### Calculated maximum zone-centre phonon frequency without LO shift, density and lattice parameter c of crystals of space group Pmm2 that contain iodine

I ran PBE calculations in GPAW 26.7.0 for 7 crystals of space group Pmm2 that contain iodine. The table gives the resulting maximum zone-centre phonon frequency without LO shift, density and lattice parameter c for each of them. Measured volumes are usually slightly smaller than those from PBE, and measured densities correspondingly slightly higher.

```
crystal	max. phonon at Γ, no LO shift (cm⁻¹)	density (g/cm³)	c (Å)
CaMgAsI	325.49	3.0	6.87
CaPbPI	275.18	4.0	8.37
CaZnAsI	273.76	3.5	6.78
SrPbPI	261.25	4.1	8.47
BaPbPI	249.21	4.3	8.50
CaCdAsI	227.84	3.7	6.84
BaPbAsI	162.91	4.4	8.39
```

On the whole, density rises with lattice parameter c in this table, though not in every case. Among the exceptions I count CaMgAsI and CaZnAsI. Here the crystal with the larger lattice parameter c, CaMgAsI (6.87 Å against 6.78 Å), has the lower density (3.0 g/cm³ against 3.5 g/cm³). If I take only the 4 crystals that contain lead, the mean density is 4.2 g/cm³. Without them it is 3.4 g/cm³. The density ranges from 3.0 g/cm³ for CaMgAsI up to 4.4 g/cm³ for BaPbAsI. Take the series CaPbPI 4.0 g/cm³, SrPbPI 4.1 g/cm³, BaPbPI 4.3 g/cm³. One element goes down its group step by step, and each step raises the density.